### Computed minimum direct gaps, crystals that contain sulfur

For 17 crystals that contain sulfur I calculated the minimum direct gaps with revTPSS, using VASP. The results are in the table. I did not relax the structures with the method used for these numbers. They were relaxed with PBE first. The mean atomic mass column comes straight from the formula, not from the calculations.

| crystal | minimum direct gap (eV) | mean atomic mass (u) |
|---|---|---|
| SnPbTeS (R3m) | 0.28 | 121.4 |
| Cd3TeSeS (Imm2) | 0.62 | 96.0 |
| Cd6Se5S (Cm) | 0.81 | 91.8 |
| Cd4TeS3 (Amm2) | 0.38 | 84.2 |
| Ba2SO (P3m1) | 2.90 | 80.7 |
| ZnCdSeS (I2_12_12_1) | 1.20 | 72.2 |
| Zn3Cd3Se2S4 (P3m1) | 0.84 | 68.3 |
| CuAgS (Cmcm) | 0.31 | 67.8 |
| Rb4SeS4 (P-43m) | 1.48 | 61.0 |
| Zn2SeS (P3m1) | 1.59 | 60.4 |
| Zr3HfS8 (Pmm2) | 1.02 | 59.1 |
| MgZn4Se2S3 (R3m) | 1.62 | 54.0 |
| AlGaIn2S6 (R3) | 1.06 | 51.9 |
| Mg2Zn3Se2S3 (R3m) | 1.69 | 49.9 |
| ZnS (P6_3mc) | 2.19 | 48.7 |
| RbK3SeS4 (R3m) | 1.39 | 45.6 |
| Li4SeS (R-3m) | 3.66 | 23.1 |

Of all entries, Li4SeS comes out with the largest minimum direct gap (3.66 eV). The smallest minimum direct gap is that of SnPbTeS, at 0.28 eV. As a rule in this table, a higher mean atomic mass goes together with a smaller minimum direct gap. One pair that does not fit is Ba2SO (mean atomic mass 80.7 u, minimum direct gap 2.90 eV) and AlGaIn2S6 (mean atomic mass 51.9 u, minimum direct gap 1.06 eV). The mean atomic mass of Ba2SO is higher, and still its minimum direct gap is larger. I keep in mind that calculations like these say nothing about whether each crystal can be made, and some exist only on paper.